## Exercise: mean nearest-neighbour distance, basal-plane product of resistivity and mean free path and Fermi velocity of crystals of space group I4_1/amd

The mean nearest-neighbour distance, basal-plane product of resistivity and mean free path and Fermi velocity of 9 crystals of space group I4_1/amd are given below. These values come from calculations with r2SCAN in the unnamed code. The calculations do not produce the mean atomic mass. That value is fixed by the composition of each crystal.

```
crystal  mean nearest-neighbour distance (Å)  basal-plane product of resistivity and mean free path (×10⁻¹⁶ Ω m²)  mean atomic mass (u)  mean Fermi velocity (×10⁵ m/s)
TiAl                                  2.7167                                                                26.08                    37                           3.380
AgPt                                  2.8129                                                                16.81                   151                           3.385
CuPt                                  2.6681                                                                14.69                   129                           3.047
AlPt                                  2.6120                                                                12.31                   111                          10.520
AlAg                                  2.8297                                                                 8.27                    67                          10.337
Sn                                    3.0437                                                                 8.23                   119                          13.380
Si                                    2.4965                                                                 6.54                    28                          13.322
Al                                    2.7136                                                                 5.11                    27                          14.614
PtRh                                  2.7356                                                                 3.73                   149                           3.851
```

The basal-plane product of resistivity and mean free path ranges from 3.73 ×10⁻¹⁶ Ω m² for PtRh to 26.08 ×10⁻¹⁶ Ω m² for TiAl. So TiAl has the largest value, and PtRh has the smallest. Next we compare the Fermi velocity with the basal-plane product of resistivity and mean free path. Crystals with a higher Fermi velocity mostly have a smaller basal-plane product of resistivity and mean free path.

An example against the trend is Sn compared with PtRh. With 13.380 ×10⁵ m/s against 3.851 ×10⁵ m/s, Sn has the higher Fermi velocity. Its basal-plane product of resistivity and mean free path, however, is larger: 8.23 ×10⁻¹⁶ Ω m² against 3.73 ×10⁻¹⁶ Ω m². For TiAl and AgPt, the Fermi velocity is almost the same, at 3.380 ×10⁵ m/s and 3.385 ×10⁵ m/s. The basal-plane product of resistivity and mean free path is clearly different. It is 26.08 ×10⁻¹⁶ Ω m² for TiAl and 16.81 ×10⁻¹⁶ Ω m² for AgPt.